**Table of density, minimum optical phonon frequency and maximum zone-centre phonon frequency without LO shift for crystals that contain boron**

This table covers 7 crystals that contain boron. Listed are density, minimum optical phonon frequency and maximum zone-centre phonon frequency without LO shift, calculated at the r2SCAN+rVV10 level with the unnamed plane-wave code.

| crystal | structure | density (g/cm³) | min. optical phonon at Γ (cm⁻¹) | max. phonon at Γ, no LO shift (cm⁻¹) |
|---|---|---|---|---|
| MoB2 | P6_3/mmc | 7.16 | 120 | 919 |
| BP | Fmm2 | 2.07 | 287 | 981 |
| TaB2 | P6_3/mmc | 11.57 | 94 | 894 |
| AlInBN3 | P3m1 | 5.14 | 100 | 1113 |
| YAlBN3 | P3m1 | 4.18 | −233 | 1067 |
| BN | wurtzite | 3.50 | 486 | 1146 |
| NiB | Cmcm | 7.35 | 208 | 798 |

At the top of the density range is TaB2 with 11.57 g/cm³. At the bottom is BP with 2.07 g/cm³. Density and maximum zone-centre phonon frequency without LO shift tend to move in opposite directions: where density is higher, maximum zone-centre phonon frequency without LO shift is usually lower. An exception: AlInBN3 has a density of 5.14 g/cm³ against 2.07 g/cm³ for BP, so the higher value, but a maximum zone-centre phonon frequency without LO shift of 1113 cm⁻¹ against 981 cm⁻¹, which is higher. Mean density is 4.27 g/cm³ for the 3 crystals that contain nitrogen and 7.04 g/cm³ for the rest. A negative value in the phonon column marks an imaginary frequency. This means the structure does not hold in this form.